# Crystals of four elements: calculated band gap and effective hole mass

The band gap and effective hole mass of 15 crystals of four elements are listed below. They were computed with GPAW with local orbitals, using PBEsol. The geometry of each crystal was relaxed beforehand, using PBE.

\begin{tabular}{lrrr}
\hline
crystal & structure & band gap (eV) & hole mass (mₑ) \\
\hline
SiGeSn2O8 & C2 & 2.58 & 4.2 \\
SiGe2SnO8 & C2 & 2.77 & 3.5 \\
WMoPb4O10 & Cm & 2.92 & 2.5 \\
TiGe2SnO6 & R3m & 1.26 & 2.2 \\
Ge2CSO & Cc & 1.53 & 1.5 \\
InTlBi2F8 & Cm & 3.24 & 1.5 \\
SiGeSn2O8 & Cmmm & 0.80 & 1.5 \\
KAs4IO6 & P6/mmm & 2.21 & 1.0 \\
ScNbPb2O6 & Amm2 & 2.69 & 0.6 \\
Sc2BeP2S & P-6m2 & 0.31 & 0.4 \\
Sc2BeP2Se & P-6m2 & 0.44 & 0.3 \\
BeCdSi2P4 & I-4 & 1.32 & 0.3 \\
Sc2BeP2Te & P-6m2 & 0.36 & 0.2 \\
AlGaInP3 & P3m1 & 0.95 & 0.2 \\
AlGa6As5P2 & Cm & 0.68 & 0.1 \\
\hline
\end{tabular}

The band gap is largest for InTlBi2F8, with 3.24 eV. It is smallest for Sc2BeP2S, with 0.31 eV. As a tendency, the effective hole mass is larger in crystals whose band gap is larger. This does not hold for every pair.

Compare ScNbPb2O6 with TiGe2SnO6. The band gap is larger for ScNbPb2O6 (2.69 eV) than for TiGe2SnO6 (1.26 eV). Still, the effective hole mass of ScNbPb2O6 is smaller, at 0.6 mₑ against 2.2 mₑ. The tendency also fails for InTlBi2F8 and SiGeSn2O8 (C2). Of the two, InTlBi2F8 has the larger band gap, 3.24 eV against 2.58 eV. Even so, its effective hole mass of 1.5 mₑ is smaller than the value of 4.2 mₑ for SiGeSn2O8 (C2).